**Silicon vacancies in crystals that contain germanium: outward shift of the neighbours and density of states near the Fermi level**

Below are the outward shift of the neighbours and density of states near the Fermi level of 11 silicon vacancies in crystals that contain germanium. They were calculated with PBE. The program was VASP.

```json
[
  {"crystal": "Si4GeSn2C5", "crystal structure": "P3m1", "defect": "Si vacancy (site 1 of 4), cell of 35 atoms", "mean outward shift of neighbours (Å)": 0.09, "DOS within 0.4 eV of the Fermi level (states/eV per atom)": 0.12},
  {"crystal": "Si4GeC3", "crystal structure": "P-43m", "defect": "Si vacancy, cell of 31 atoms", "mean outward shift of neighbours (Å)": -0.42, "DOS within 0.4 eV of the Fermi level (states/eV per atom)": 0.13},
  {"crystal": "Si2GeC", "crystal structure": "P6_3mc", "defect": "Si vacancy (4-fold site), cell of 31 atoms", "mean outward shift of neighbours (Å)": 0.12, "DOS within 0.4 eV of the Fermi level (states/eV per atom)": 0.18},
  {"crystal": "Si5GeC2", "crystal structure": "Pmm2", "defect": "Si vacancy (site 5 of 5), cell of 31 atoms", "mean outward shift of neighbours (Å)": 0.33, "DOS within 0.4 eV of the Fermi level (states/eV per atom)": 0.18},
  {"crystal": "Si2Ge2SnC", "crystal structure": "Imm2", "defect": "Si vacancy (next to 4 Ge), cell of 29 atoms", "mean outward shift of neighbours (Å)": -0.50, "DOS within 0.4 eV of the Fermi level (states/eV per atom)": 0.20},
  {"crystal": "Si4GePb", "crystal structure": "P3m1", "defect": "Si vacancy (site 2 of 4), cell of 23 atoms", "mean outward shift of neighbours (Å)": -0.59, "DOS within 0.4 eV of the Fermi level (states/eV per atom)": 0.25},
  {"crystal": "W3Si5Ge", "crystal structure": "Cm", "defect": "Si vacancy (site 3 of 5), cell of 26 atoms", "mean outward shift of neighbours (Å)": -0.03, "DOS within 0.4 eV of the Fermi level (states/eV per atom)": 0.33},
  {"crystal": "W3MoSi7Ge", "crystal structure": "Amm2", "defect": "Si vacancy (next to 1 Mo, 5 Si and 4 W), cell of 23 atoms", "mean outward shift of neighbours (Å)": -0.03, "DOS within 0.4 eV of the Fermi level (states/eV per atom)": 0.34},
  {"crystal": "Pt4SiGe", "crystal structure": "C2/m", "defect": "Si vacancy, cell of 23 atoms", "mean outward shift of neighbours (Å)": -0.04, "DOS within 0.4 eV of the Fermi level (states/eV per atom)": 0.35},
  {"crystal": "Pd6Si2Ge", "crystal structure": "P-6", "defect": "Si vacancy (site 2 of 2), cell of 26 atoms", "mean outward shift of neighbours (Å)": -0.04, "DOS within 0.4 eV of the Fermi level (states/eV per atom)": 0.36},
  {"crystal": "MoSiGe", "crystal structure": "I4mm", "defect": "Si vacancy, cell of 26 atoms", "mean outward shift of neighbours (Å)": 0.00, "DOS within 0.4 eV of the Fermi level (states/eV per atom)": 0.41}
]
```

The Si vacancy in Si5GeC2 has the largest outward shift of the neighbours in the table, at 0.33 Å. The Si vacancy in Si4GePb has the smallest, at -0.59 Å. Sorting these crystals by outward shift of the neighbours gives no clear pattern in the density of states near the Fermi level.